## Computed ionisation energy, band gap and electron affinity for sheets that contain iodine

For 7 sheets that contain iodine, we calculate the ionisation energy, band gap and electron affinity with LAK, running the calculations in VASP, and collect the results in the table below. The atomic positions and cell shapes are relaxed beforehand with PBE.

| crystal | ionisation energy (eV) | band gap (eV) | electron affinity (eV) |
|---|---|---|---|
| MgSnI6 | 6.7 | 1.555 | 5.15 |
| MgSnI4Br2 | 6.9 | 1.811 | 5.08 |
| AsI3 | 6.4 | 2.500 | 3.92 |
| InAgI2 | 5.7 | 2.502 | 3.19 |
| SbI3 | 6.3 | 2.506 | 3.84 |
| BiI3 | 6.8 | 3.019 | 3.83 |
| YI3 | 6.9 | 3.647 | 3.28 |

Where the band gap is larger, the electron affinity tends to be smaller. The trend does not hold for BiI3 and InAgI2. The band gap of BiI3 (3.019 eV) exceeds that of InAgI2 (2.502 eV), while the electron affinity of BiI3 (3.83 eV) is larger than the 3.19 eV of InAgI2. The electron affinity ranges from 3.19 eV for InAgI2 up to 5.15 eV for MgSnI6.